The formation energy and volume per atom of crystals that contain niobium

This table gathers the formation energy and volume per atom of 13 crystals that contain niobium, all computed at the MACE-MPA-0+D3(BJ) level with MACE 0.3.16.

```
crystal     structure  formation energy (eV/atom)  volume per atom (Å³)
K2TaNbO6          R3m                      −2.774                13.082
NbBiO4            P-1                      −2.280                13.768
KNaTaNbO6       F-43m                      −2.740                12.786
ScNbO4           Cmmm                      −3.168                12.087
ScNbPb2O6        Pmm2                      −2.448                14.069
SrLi2Nb2O7     I4/mmm                      −2.812                12.031
NbCu3O4         P-43m                      −0.786                17.201
NaNbO3           Amm2                      −2.595                12.857
Nb2O5          I4/mmm                      −2.512                19.272
Sr2NbGaO6       Fm-3m                      −2.889                12.527
NbAsO4           Pnna                      −2.116                13.801
Na3TaNb2O9       Amm2                      −2.675                12.716
Nb2ZnCdS7          C2                      −0.639                23.970
```

The spread in volume per atom is bounded by SrLi2Nb2O7, at 12.031 Å³, and Nb2ZnCdS7, at 23.970 Å³. Read row by row, the table suggests that the formation energy mostly follows the volume per atom upward.

One departure from the rule concerns Nb2O5 and NbAsO4. Although Nb2O5 has the larger volume per atom (19.272 Å³, compared with 13.801 Å³), its formation energy of −2.512 eV/atom is lower than the −2.116 eV/atom of NbAsO4. Also at odds with the trend are K2TaNbO6 and Na3TaNb2O9. The volume per atom of K2TaNbO6, 13.082 Å³, is larger than that of Na3TaNb2O9, 12.716 Å³, whereas the formation energy of K2TaNbO6, −2.774 eV/atom, is lower than the −2.675 eV/atom found for Na3TaNb2O9.